# Calculated surface energy and mean nearest-neighbour distance for films that contain oxygen

Below you will find surface energy and mean nearest-neighbour distance of 12 films that contain oxygen. The numbers come from MACE-MPA-0 calculations run in MACE 0.3.16.

\begin{tabular}{lrrrr}
\hline
crystal & crystal structure & film & surface energy (J/m²) & mean nearest-neighbour distance (Å) \\
\hline
NbFeO4(100) & Cmmm & 9.8 Å & 1.30 & 1.952 \\
SrRuO3(001) & Pnma & 11.2 Å & 1.14 & 2.067 \\
CdO(110) & rock salt & 10.0 Å & 1.09 & 2.326 \\
SnO2(110) & rutile & 6.8 Å & 0.95 & 2.032 \\
GeSnO4(010) & P2\_1/c & 4.6 Å & 0.91 & 1.886 \\
TiTaO4(110) & I4\_1md & 9.5 Å & 0.73 & 1.928 \\
LaTaO4(010) & Cmc2\_1 & 15.0 Å & 0.70 & 2.035 \\
Ta2O5(010) & Pmmn & 19.5 Å & 0.69 & 1.943 \\
Ag2PdO2(010) & Immm & 9.1 Å & 0.68 & 2.144 \\
NaNbO3(10-11) & R-3 & 17.9 Å & 0.61 & 1.995 \\
Ba2PbO4(001) & I4/mmm & 6.7 Å & 0.59 & 2.386 \\
TiGeO4(100) & I-4m2 & 3.7 Å & 0.53 & 1.837 \\
\hline
\end{tabular}

We could not find any clear link between surface energy and mean nearest-neighbour distance in these results. The largest mean nearest-neighbour distance in the table belongs to Ba2PbO4(001), at 2.386 Å, and the smallest to TiGeO4(100), at 1.837 Å.